For 11 molybdenum vacancies, we calculated the density of states near the Fermi level, defect formation energy and outward shift of the neighbours with r2SCAN, using VASP, and collect the results here.

```
crystal      crystal structure                                                defect  DOS within 0.4 eV of the Fermi level (states/eV per atom)  defect formation energy (eV)  mean outward shift of neighbours (Å)
W7Mo                     P-4m2                          Mo vacancy, cell of 31 atoms                                                       0.48                           3.8                                 -0.03
TiNbMoSi6                   P2                          Mo vacancy, cell of 35 atoms                                                       0.30                           3.8                                 -0.05
ZrMo2              cubic Laves                          Mo vacancy, cell of 23 atoms                                                       0.81                           3.6                                 -0.10
NbAl10Mo                   R-3                          Mo vacancy, cell of 47 atoms                                                       0.25                           3.2                                  0.01
W2Mo2Si5Ge3                 Pm  Mo vacancy (next to 5 Ge and 5 Si), cell of 23 atoms                                                       0.14                           3.1                                 -0.05
Al5CuWMo                P4/mmm                          Mo vacancy, cell of 31 atoms                                                       0.21                           2.4                                 -0.02
MoSiC2                   P-4m2                          Mo vacancy, cell of 31 atoms                                                       0.52                           1.5                                  0.15
Pt2Mo                     Immm                          Mo vacancy, cell of 26 atoms                                                       0.64                           1.4                                  0.00
TaMoN2                   P-3m1                          Mo vacancy, cell of 35 atoms                                                       0.32                           0.7                                  0.07
WMo3N4                   P-6m2            Mo vacancy (site 2 of 2), cell of 31 atoms                                                       0.37                          -0.3                                  0.00
W2MoN3                     R32                          Mo vacancy, cell of 23 atoms                                                       0.41                          -2.0                                  0.03
```

As the outward shift of the neighbours rises, the defect formation energy mostly drops, though not in every case. Despite an outward shift of the neighbours of 0.15 Å, larger than the 0.00 Å of the Mo vacancy in WMo3N4, the Mo vacancy in MoSiC2 has a defect formation energy of 1.5 eV, which is higher than the -0.3 eV of the Mo vacancy in WMo3N4. Likewise, the defect formation energy of the Mo vacancy in NbAl10Mo is higher than that of the Mo vacancy in Al5CuWMo (3.2 eV against 2.4 eV), even though the Mo vacancy in NbAl10Mo has the larger outward shift of the neighbours, 0.01 Å compared with -0.02 Å. Of all entries, the Mo vacancy in MoSiC2 has the largest outward shift of the neighbours, at 0.15 Å, and the Mo vacancy in ZrMo2 the smallest, at -0.10 Å.